**Table of electronic permittivity, mean nearest-neighbour distance and maximum zone-centre phonon frequency without LO shift for crystals that contain magnesium**

Listed below are the electronic permittivity, mean nearest-neighbour distance and maximum zone-centre phonon frequency without LO shift of 10 crystals that contain magnesium. All values were calculated with LDA in VASP.

| crystal | electronic relative permittivity | mean nearest-neighbour distance (Å) | max. phonon at Γ, no LO shift (cm⁻¹) |
|---|---|---|---|
| MgF2 (rutile) | 2.012 | 1.949 | 532.53 |
| MgO (Pm-3n) | 2.603 | 1.955 | 711.96 |
| MgO (P4_2/mnm) | 2.905 | 1.935 | 624.42 |
| MgO (rock salt) | 3.098 | 2.081 | 415.51 |
| MgGeO3 (R-3) | 3.556 | 1.887 | 706.20 |
| MgHfO3 (P4mm) | 3.927 | 1.998 | 675.19 |
| Mg2TeS (P3m1) | 5.080 | 2.511 | 352.89 |
| Mg4Te3Se (P3m1) | 5.477 | 2.676 | 308.59 |
| Mg3SeS2 (P-3m1) | 5.888 | 2.599 | 372.50 |
| MgZrInIr (F-43m) | 20.094 | 2.819 | 297.00 |

- In the table, the highest maximum zone-centre phonon frequency without LO shift belongs to MgO (Pm-3n) (711.96 cm⁻¹) and the lowest maximum zone-centre phonon frequency without LO shift to MgZrInIr (297.00 cm⁻¹).
- As a tendency, a lower maximum zone-centre phonon frequency without LO shift is found together with a larger mean nearest-neighbour distance.
- One exception is MgO (Pm-3n), whose mean nearest-neighbour distance (1.955 Å) is larger than that of MgO (P4_2/mnm) (1.935 Å) while its maximum zone-centre phonon frequency without LO shift (711.96 cm⁻¹) is higher than that of MgO (P4_2/mnm) (624.42 cm⁻¹).
- Likewise, MgHfO3 has a larger mean nearest-neighbour distance than MgF2 (1.998 Å vs. 1.949 Å) but a higher maximum zone-centre phonon frequency without LO shift (675.19 cm⁻¹ vs. 532.53 cm⁻¹).